Ionisation energy, electron affinity and minimum direct gap of films with (100) faces

For 7 films with (100) faces we calculated the ionisation energy, electron affinity and minimum direct gap with LDA, using PySCF. The results are collected in the table below. Before these calculations, all structures had been relaxed with PBE.

```
crystal        crystal structure    film  ionisation energy (eV)  electron affinity (eV)  minimum direct gap (eV)
Cs2SnCl6(100)              Fm-3m   7.6 Å                    7.41                    4.79                    2.624
GeSnO4(100)                 Cmmm   9.8 Å                    8.17                    7.84                    0.338
SnO2(100)                 rutile  12.1 Å                    8.51                    7.44                    1.069
Si2GeN4(100)              P2_1/m  13.5 Å                    7.37                    6.37                    1.472
Sn2SeS(100)               Pmn2_1   8.2 Å                    5.36                    4.52                    0.935
CsPbBr3(100)              I4/mcm  16.6 Å                    6.28                    4.14                    2.148
Al2SeS(100)               Pmn2_1   9.4 Å                    5.18                    4.19                    1.252
```

- In most rows, a larger electron affinity is paired with a higher ionisation energy. Treat this as a tendency, not a rule.
- GeSnO4(100) and SnO2(100) go against this tendency. The electron affinity of GeSnO4(100) (7.84 eV) is larger than that of SnO2(100) (7.44 eV), yet its ionisation energy (8.17 eV) is lower than the ionisation energy of SnO2(100) (8.51 eV).
- The largest electron affinity in the table belongs to GeSnO4(100), and the smallest electron affinity belongs to CsPbBr3(100).